Each of the 10 crystals of space group P2_1/m that contain tellurium in the table has its lattice parameter a, density and lattice parameter b listed, as calculated with PBE+D3(BJ) in GPAW 26.7.0.

```
crystal	a (Å)	density (g/cm³)	b (Å)
BiSbTe3	7.483	7.2	4.31
BiSbTe2Se	7.346	7.2	4.24
SbAsTe2Se	7.040	6.4	4.06
Hf2TeSe3	6.489	7.8	3.76
TiMoTe4	6.351	7.3	3.53
NbWTe4	6.448	8.9	3.48
WMoTe4	6.297	9.0	3.47
MoTe2	6.331	8.1	3.46
W2TeSe3	5.758	9.7	3.33
MoTeSe	6.284	7.5	3.28
```

In most pairs, the crystal with the larger lattice parameter b also has the larger lattice parameter a. The tendency does not hold for TiMoTe4 and NbWTe4. The lattice parameter b of TiMoTe4 is larger, at 3.53 Å against 3.48 Å, but its lattice parameter a is smaller: 6.351 Å against 6.448 Å. The lattice parameter b ranges from 3.28 Å for MoTeSe up to 4.31 Å for BiSbTe3. The 3 crystals that contain antimony have a mean lattice parameter b of 4.20 Å. The others average 3.47 Å.